The table below lists the net spin moments per atom of 7 crystals of space group R-3m, calculated with r2SCAN in VASP. The structures themselves were relaxed with PBE+U, not with the method used for the values. The mean atomic mass is not a calculated result. It follows directly from the formula.

| crystal | mean atomic mass (u) | net moment per atom (μB) |
|---|---|---|
| Li2Cr3SbO8 | 30 | 0.000 |
| NaCr3Fe2O8 | 30 | 0.071 |
| Na2Mn3AsO8 | 30 | 0.000 |
| Rb2LiFeF6 | 35 | 0.500 |
| Li4NbNi3O8 | 27 | 0.312 |
| Cr3CdAg4O8 | 52 | 0.500 |
| Cs4Mn3NiF12 | 49 | 0.350 |

There is a clear tendency in the table. Crystals whose net spin moment per atom is larger usually have a mean atomic mass that is higher. Not every pair follows this. For Li4NbNi3O8 and Li2Cr3SbO8 the net spin moment per atom is 0.312 μB and 0.000 μB, and the mean atomic mass is 27 u and 30 u, so Li4NbNi3O8 has the larger net spin moment per atom but the lower mean atomic mass.